In this table, 11 single layers appear with their minimum direct gap, ionisation energy and mean nearest-neighbour distance. None of the numbers were measured. All were calculated with LDA in CP2K.

| crystal | minimum direct gap (eV) | ionisation energy (eV) | mean nearest-neighbour distance (Å) |
|---|---|---|---|
| Bi2PICl2 | 1.201 | 5.2 | 2.721 |
| TiSe2 | 0.708 | 6.2 | 2.515 |
| In2Se3 | 0.557 | 6.2 | 2.684 |
| InI3 | 1.831 | 6.4 | 2.899 |
| LaIO | 3.784 | 6.8 | 2.721 |
| InBr3 | 3.035 | 7.4 | 2.669 |
| ScAlCl6 | 3.796 | 8.1 | 2.325 |
| MgZnCl4 | 4.776 | 8.1 | 2.440 |
| MoO3 | 2.115 | 8.7 | 1.768 |
| MgCl2 | 5.896 | 8.9 | 2.499 |
| SnF4 | 4.260 | 11.1 | 1.928 |

At the top end of the mean nearest-neighbour distance range stands InI3 with 2.899 Å. The bottom end is MoO3 with 1.768 Å. On the whole, ionisation energy and mean nearest-neighbour distance move in opposite directions: where the ionisation energy is higher, the mean nearest-neighbour distance tends to be smaller. Not every pair follows this. LaIO has a higher ionisation energy than TiSe2, 6.8 eV against 6.2 eV, yet its mean nearest-neighbour distance is larger: 2.721 Å against 2.515 Å. With an ionisation energy of 8.9 eV against 8.1 eV for ScAlCl6, MgCl2 has the higher ionisation energy of the two. Here too the tendency fails, since the mean nearest-neighbour distance of MgCl2 (2.499 Å) is larger than that of ScAlCl6 (2.325 Å).